### Crystals of three elements and their computed density, formation energy and volume per atom

The table below lists 13 crystals of three elements together with their density, formation energy and volume per atom, all of which were calculated with PBE in GPAW.

| crystal | structure | density (g/cm³) | formation energy (eV/atom) | volume per atom (Å³) |
|---|---|---|---|---|
| NaZnSn | P6_3/mmc | 4.9 | -0.10 | 23.2 |
| Zn2GeO3 | P3m1 | 5.1 | -1.13 | 13.7 |
| Ga2FeTe4 | P-42m | 5.4 | -0.20 | 31.0 |
| Mg2ZnPd | Heusler | 5.4 | -0.41 | 16.8 |
| AlNi2Si | P4/mmm | 6.2 | -0.52 | 11.6 |
| Cr6AlSi | Pm-3 | 6.4 | -0.20 | 11.8 |
| VMoN2 | P4/mmm | 7.6 | -0.47 | 9.6 |
| MgTa2O6 | P4_2/mnm | 7.6 | -2.85 | 11.7 |
| Mo4P2C | P-62m | 8.1 | -0.41 | 13.4 |
| HfTaSi4 | F222 | 8.5 | -0.48 | 15.4 |
| Ru4GeSn3 | R3 | 10.3 | -0.06 | 16.8 |
| TaWGe2 | P4/mmm | 12.0 | 0.50 | 17.7 |
| NiAg2Pt | P3m1 | 12.5 | 0.08 | 15.6 |

- TaWGe2 stands out with a formation energy of 0.50 eV/atom, the highest in the table, while the formation energy of MgTa2O6, at -2.85 eV/atom, is the lowest.
- On the whole, the volume per atom and the formation energy rise together: where the volume per atom is larger, the formation energy is mostly higher too, with some exceptions.
- Ga2FeTe4 and NiAg2Pt run against this tendency. Ga2FeTe4 has the larger volume per atom (31.0 Å³ against 15.6 Å³), while its formation energy of -0.20 eV/atom is lower than the 0.08 eV/atom of NiAg2Pt.